In this round I calculated shear modulus, elastic constant C11, density and elastic constant C12 for 8 elemental crystals using LAMMPS 22 Jul 2025 with Tersoff, and I list the values here.

```
crystal  structure  shear modulus (GPa)  C11 (GPa)  density (g/cm³)  C12 (GPa)
Ge        P4_32_12                 22.0       87.9              5.5      36.91
Ge        P6_3/mmc                 58.1      156.7              5.3      39.42
Ge          I4/mmm                 42.1      127.5              5.0      43.30
Ge         diamond                 57.9      138.3              5.3      44.65
Si          I4/mmm                 39.1      141.0              2.2      54.95
Si             R-3                 40.1      155.8              2.6      66.06
C              R-3                345.4      807.0              3.6     123.57
C          diamond                571.7     1088.2              3.5     125.21
```

Of the crystals in the table, Ge (P4_32_12) has the highest density (5.5 g/cm³) and Si (I4/mmm) the lowest density (2.2 g/cm³). I see a general tendency for a higher elastic constant C12 to go with a lower density. The trend does not hold for C (R-3) and Si (I4/mmm). Although the elastic constant C12 of C (R-3) is higher (123.57 GPa compared with 54.95 GPa), its density of 3.6 g/cm³ is higher than the 2.2 g/cm³ of Si (I4/mmm).